## Calculated maximum atomic spin moment and volume per atom for crystals of three elements

None of the numbers in this table were measured. They are the maximum atomic spin moment and volume per atom of 12 crystals of three elements, computed with PBE+U in VASP 6.6.1. Unlike the other columns, the mean atomic mass requires no calculation of the crystal. The formula alone fixes it.

| crystal | mean atomic mass (u) | max. spin moment of an atom (μB) | volume per atom (Å³) |
|---|---|---|---|
| GdIn4Au (Cmcm) | 136 | 6.97 | 25.0 |
| Gd3Mn2Ge3 (Cmcm) | 100 | 7.04 | 21.1 |
| K14Co2O9 (P-3) | 32 | 2.64 | 21.0 |
| K6Cr2O7 (P2_1/c) | 30 | 1.94 | 19.2 |
| Gd2Ga7Fe (P4mm) | 86 | 6.94 | 19.2 |
| Ba2Mn3F10 (C2/m) | 42 | 4.67 | 15.3 |
| SrFe5O8 (P4/m) | 35 | 4.16 | 14.8 |
| Y2MnO4 (Cmce) | 42 | 4.54 | 13.8 |
| Na3Co2O4 (Cmcm) | 28 | 1.72 | 13.3 |
| GaCoF5 (Cmcm) | 32 | 2.81 | 13.0 |
| TiMn2O5 (Cmcm) | 30 | 3.89 | 11.9 |
| Na7Mn5O12 (C2) | 26 | 4.01 | 11.1 |

The maximum atomic spin moment ranges from 1.72 μB for Na3Co2O4 up to 7.04 μB for Gd3Mn2Ge3. Crystals with a larger maximum atomic spin moment tend to have a higher mean atomic mass as well. Compare Na7Mn5O12 and K14Co2O9: the maximum atomic spin moment is larger for Na7Mn5O12 (4.01 μB, against 2.64 μB), while the mean atomic mass is lower (26 u, against 32 u). If we separate the 3 crystals that contain gadolinium from the rest, the mean maximum atomic spin moment comes to 6.98 μB for that group and 3.38 μB for the others. Although GdIn4Au and Gd2Ga7Fe share almost the same maximum atomic spin moment, 6.97 μB and 6.94 μB, the mean atomic mass of GdIn4Au is 136 u and that of Gd2Ga7Fe is 86 u.